A comparison of elastic constant C11 and formation energy in crystals of three elements

This section looks at 10 crystals of three elements. For each of them, the elastic constant C11 and formation energy were calculated with MACE-MPA-0, using MACE.

| crystal | C11 (GPa) | formation energy (eV/atom) |
|---|---|---|
| La5LuO9 (R3) | 164.81 | -3.6031 |
| CdGeO3 (R-3c) | 321.75 | -1.4768 |
| TiTaN2 (P-3m1) | 564.95 | -1.2529 |
| Mg3Te2Se (P-3m1) | 82.68 | -0.9387 |
| InAg3O2 (R-3m) | 30.43 | -0.2857 |
| CrPtSe2 (P-3m1) | 91.33 | -0.1578 |
| Al3CoCu3 (R3m) | 168.60 | -0.1413 |
| PdIrGe (P6_3/mmc) | 215.97 | -0.0927 |
| Zn3SiS (P3m1) | 104.68 | -0.0863 |
| FeNi2Pt (P3m1) | 310.27 | 0.0034 |

The elastic constant C11 and the formation energy do not seem to be related in any clear way for these crystals. A mean formation energy of -1.7885 eV/atom is found for the 3 crystals that contain oxygen, while the other crystals have a mean of -0.3809 eV/atom.